# Density of states near the Fermi level, mean nearest-neighbour distance and formation energy of crystals that contain antimony

Each row of the table is one of 10 crystals that contain antimony. The columns give the density of states near the Fermi level, mean nearest-neighbour distance and formation energy from rev-vdW-DF2 calculations. CP2K was used for all of them.

```
crystal	DOS within 0.2 eV of the Fermi level (states/eV per atom)	mean nearest-neighbour distance (Å)	formation energy (eV/atom)
In2AuSn2Sb (R3m)	0.455	2.98	-0.01
WMoSb2I2 (P-6m2)	1.216	2.84	0.43
LiPd2Sb (Heusler)	0.437	2.78	-0.49
WSbBr (P-6m2)	0.804	2.77	0.36
InPt2Sb (Pmn2_1)	0.331	2.73	-0.30
TaSiSb (P4/nmm)	0.249	2.72	-0.23
Ga2In2Sb3As (R3m)	0.042	2.68	-0.12
TaSbAs2F2 (P-6m2)	0.281	2.62	-0.73
TaSbF (P3m1)	0.377	2.51	-0.82
GaInSbN (Pmm2)	0.308	2.25	0.09
```

Crystals with a higher density of states near the Fermi level mostly have a larger mean nearest-neighbour distance as well. This is a tendency, not a strict rule. TaSbF and TaSiSb do not fit the tendency. TaSbF has a higher density of states near the Fermi level (0.377 states/eV per atom, against 0.249 states/eV per atom for TaSiSb). Its mean nearest-neighbour distance is smaller all the same (2.51 Å, against 2.72 Å). Likewise, compare GaInSbN with Ga2In2Sb3As. The density of states near the Fermi level of GaInSbN is 0.308 states/eV per atom, and that of Ga2In2Sb3As is 0.042 states/eV per atom. The higher density of states near the Fermi level belongs to GaInSbN. The mean nearest-neighbour distance of GaInSbN is nevertheless smaller, with 2.25 Å against 2.68 Å. A caution applies here. The calculations say nothing about whether each crystal can be made. Some are known only on paper.